# Calculated Fermi velocity and volume per atom of crystals that contain zirconium

We calculate the Fermi velocity and volume per atom of 9 crystals that contain zirconium with LDA, using VASP 6.6.1, and collect the values in the table below.

| crystal | mean Fermi velocity (×10⁵ m/s) | volume per atom (Å³) |
|---|---|---|
| ZrTiCN (R3m) | 6.660 | 10.8 |
| ZrTiNi2 (Heusler) | 3.169 | 14.1 |
| ZrNi2Sb (Heusler) | 6.177 | 14.8 |
| ZrPt3 (Cu3Au type) | 3.842 | 15.8 |
| ZrTiIrMo (F-43m) | 3.718 | 15.8 |
| ZrAg (P4/nmm) | 5.147 | 18.8 |
| ZrTiGe (R3m) | 2.199 | 19.2 |
| MgZrSb2 (R-3m) | 5.550 | 24.5 |
| ZrTeSe (P3m1) | 4.474 | 25.7 |

The volume per atom is largest for ZrTeSe, at 25.7 Å³, and smallest for ZrTiCN, at 10.8 Å³. We find no clear connection between the volume per atom and the Fermi velocity of these crystals. The 4 crystals that contain titanium have a mean volume per atom of 15.0 Å³, the others a mean of 19.9 Å³.